Crystals that contain nitrogen, formation energy and density

Here are formation energy and density for 21 crystals that contain nitrogen. All values come from PBE calculations run in CP2K.

| crystal | formation energy (eV/atom) | density (g/cm³) |
|---|---|---|
| Hf4NbN5 (I4/mmm) | -1.72 | 12.702 |
| Hf2TiCN2 (I4/mmm) | -1.64 | 10.967 |
| Zr3Hf2TiC2N4 (Amm2) | -1.55 | 8.768 |
| HfTiNb2N4 (Pmm2) | -1.49 | 9.100 |
| ZrHfNb2N4 (P2/m) | -1.48 | 9.401 |
| Hf5PCN3 (Cm) | -1.46 | 12.515 |
| Ti3VCN3 (Amm2) | -1.45 | 5.446 |
| ZrN (WC type) | -1.42 | 6.942 |
| HfTa2V4N7 (C2/m) | -1.20 | 10.100 |
| ZrTi2WN4 (P-3m1) | -1.16 | 8.349 |
| TiNb4C2N3 (R3m) | -0.98 | 7.399 |
| Ta4WMoC2N4 (Cm) | -0.90 | 13.977 |
| Y2AlGa2InN6 (P1) | -0.88 | 5.292 |
| Ti2CN (Imm2) | -0.84 | 4.886 |
| ZrCrN2 (P-6m2) | -0.76 | 6.859 |
| ZrHfMo4N6 (P-3m1) | -0.70 | 9.471 |
| Si3Ge3N8 (C2) | -0.47 | 4.580 |
| K2PH4N (Pm) | -0.31 | 1.395 |
| Ga4AsP2N (R3m) | -0.25 | 4.596 |
| LaPd3I2N2 (Cc) | -0.21 | 6.261 |
| GaIn4As2N3 (R3m) | 0.17 | 5.962 |

The density of Ta4WMoC2N4 is highest in the table at 13.977 g/cm³, while that of K2PH4N is lowest at 1.395 g/cm³. On the whole, crystals with a higher density have a lower formation energy, though not every pair follows this. ZrHfMo4N6 and Ti3VCN3 don't fit this. The density of ZrHfMo4N6 is higher (9.471 g/cm³ vs. 5.446 g/cm³), but its formation energy of -0.70 eV/atom is higher than the -1.45 eV/atom of Ti3VCN3. Ta4WMoC2N4 and Zr3Hf2TiC2N4 are another exception: Ta4WMoC2N4 has the higher density (13.977 g/cm³ against 8.768 g/cm³), yet its formation energy is higher than that of Zr3Hf2TiC2N4 (-0.90 eV/atom against -1.55 eV/atom). With density values of 9.401 g/cm³ and 9.471 g/cm³, ZrHfNb2N4 and ZrHfMo4N6 are almost level, yet their formation energies differ clearly (-1.48 eV/atom against -0.70 eV/atom). Among the crystals, 8 contain hafnium. Their mean density is 10.378 g/cm³, against 6.303 g/cm³ for the remaining ones.